Calculated with LDA in the unnamed plane-wave code, the formation energies of 7 crystals that contain germanium are listed here. Unlike the other columns, mean atomic mass is taken from the formula, not calculated.

```
crystal  structure  mean atomic mass (u)  formation energy (eV/atom)
W5Ge3       I4/mcm                142.14                       0.120
ZrGe2         Cmcm                 78.83                      -0.713
Mo3Ge        Pm-3n                 90.12                      -0.204
ZrGe          Pnma                 81.93                      -0.922
WGe2          Pnma                109.70                      -0.056
CoGe          C2/m                 65.78                      -0.333
Rh2Ge         Pnma                 92.82                      -0.485
```

- W5Ge3 has the highest formation energy in the table, 0.120 eV/atom. The lowest belongs to ZrGe, with -0.922 eV/atom.
- A higher mean atomic mass tends to go with a higher formation energy, though not without exceptions.
- ZrGe and CoGe go against this tendency. The mean atomic mass of ZrGe is 81.93 u and that of CoGe is 65.78 u, but the formation energy of ZrGe, -0.922 eV/atom, is lower than that of CoGe, -0.333 eV/atom.